**Films that contain scandium: density of states near the Fermi level and work function**

The density of states near the Fermi level and work function shown for the following 7 films that contain scandium were obtained by calculation, with optB88-vdW as the method and CP2K 2026.2 as the code. Before these calculations, all structures were relaxed with PBEsol.

```
crystal          crystal structure                    film  DOS within 0.2 eV of the Fermi level (states/eV per atom)  work function (eV)
La3Sc(100)                    Imm2                   9.0 Å                                                       1.66               3.017
ScSi(001)                     Cmcm                  12.7 Å                                                       0.65               3.980
ScNbGa2(110)                     –  8 Å, Nb at the surface                                                       0.76               3.948
ScB12(001)                   Fm-3m                   3.7 Å                                                       0.42               6.179
Sc2TiNbGa4(110)                  –  8 Å, Ti at the surface                                                       0.95               3.874
Sc2HfNbGa4(110)                  –  8 Å, Hf at the surface                                                       0.79               3.799
Sc2TaNbGa4(110)                  –  8 Å, Ta at the surface                                                       0.76               3.966
```

On the whole, the density of states near the Fermi level and the work function move in opposite directions: a higher density of states near the Fermi level mostly goes with a smaller work function. The trend does not hold for Sc2TiNbGa4(110) and Sc2HfNbGa4(110). Although Sc2TiNbGa4(110) has a higher density of states near the Fermi level (0.95 states/eV per atom versus 0.79 states/eV per atom), its work function is larger, at 3.874 eV compared with 3.799 eV. Of all entries, La3Sc(100) shows the smallest work function, 3.017 eV, while ScB12(001) shows the largest, 6.179 eV.